## On the density of states near the Fermi level and mean nearest-neighbour distance of crystals that contain molybdenum

Collected below are the density of states near the Fermi level and mean nearest-neighbour distance of 14 crystals that contain molybdenum, obtained from TM calculations carried out with VASP 6.6.1.

| crystal | structure | DOS within 0.2 eV of the Fermi level (states/eV per atom) | mean nearest-neighbour distance (Å) |
|---|---|---|---|
| MoB3 | R-3m | 0.115 | 1.86 |
| MoC | WC type | 0.207 | 2.19 |
| VMoB2 | Amm2 | 0.456 | 2.04 |
| AlMo3 | Pm-3n | 0.457 | 2.54 |
| TaMoN2 | P-6m2 | 0.466 | 2.20 |
| AlIrWMo | Pmmm | 0.469 | 2.63 |
| TaMoN2 | Pmma | 0.473 | 2.18 |
| VMoN2 | P-6m2 | 0.479 | 2.11 |
| TaMo2N3 | R32 | 0.522 | 2.19 |
| GaMo2C | P6_3/mmc | 0.567 | 2.27 |
| Al3Mo4 | P6/mmm | 0.588 | 2.55 |
| AlMo3 | Fm-3m | 0.835 | 2.71 |
| Pd2Mo | I4/mmm | 0.867 | 2.70 |
| NbPtMo2 | P4/mmm | 1.011 | 2.76 |

No crystal in the table exceeds NbPtMo2 in mean nearest-neighbour distance (2.76 Å), and none falls below MoB3 (1.86 Å). Broadly speaking, density of states near the Fermi level and mean nearest-neighbour distance move together: the crystals whose density of states near the Fermi level is higher mostly show a larger mean nearest-neighbour distance. The tendency is not without exceptions. Thus VMoN2 has a higher density of states near the Fermi level than AlMo3 (Pm-3n) (0.479 states/eV per atom against 0.457 states/eV per atom), yet its mean nearest-neighbour distance is smaller: 2.11 Å compared with 2.54 Å. Another departure concerns TaMo2N3, whose density of states near the Fermi level of 0.522 states/eV per atom is higher than the 0.469 states/eV per atom of AlIrWMo. Even so, the mean nearest-neighbour distance of TaMo2N3 (2.19 Å) is smaller than that of AlIrWMo (2.63 Å).